Carbon-doped crystals: substitution energy and gap between filled and empty levels

Each row holds one of 8 carbon-doped crystals, with its substitution energy and gap between filled and empty levels as calculated by HSE06 in the unnamed code.

| crystal | crystal structure | defect | substitution energy (eV) | gap between filled and empty levels (eV) |
|---|---|---|---|---|
| Hg2SiGeP4 | I-4 | C-doped, cell of 40 atoms | 3.07 | 0.00 |
| ZnAlNO | Pca2_1 | C-doped, cell of 32 atoms | 4.70 | 1.71 |
| CuSbS2 | Pnma | C-doped, cell of 32 atoms | 5.15 | 0.00 |
| ZnTe | zinc blende | C-doped, cell of 32 atoms | 6.26 | 1.86 |
| PbTiO3 | P4mm | C-doped, cell of 30 atoms | 8.02 | 1.39 |
| SrTiO3 | I4/mcm | C-doped, cell of 40 atoms | 8.60 | 2.29 |
| ZrSiO4 | I4_1/amd | C-doped, cell of 36 atoms | 8.85 | 2.72 |
| SiO2 | P4_2/mnm | C-doped, cell of 48 atoms | 9.01 | 4.87 |

The mean gap between filled and empty levels is 2.60 eV among the 5 crystals that contain oxygen and 0.62 eV among the others. The data show a tendency for the substitution energy to follow the gap between filled and empty levels, so crystals with a larger gap between filled and empty levels mostly show a higher substitution energy. Compare C-doped ZnAlNO with C-doped CuSbS2: C-doped ZnAlNO has a larger gap between filled and empty levels (1.71 eV against 0.00 eV), and still its substitution energy is lower (4.70 eV against 5.15 eV).

The defects are neutral, and their energies refer to atoms exchanged with the pure elements.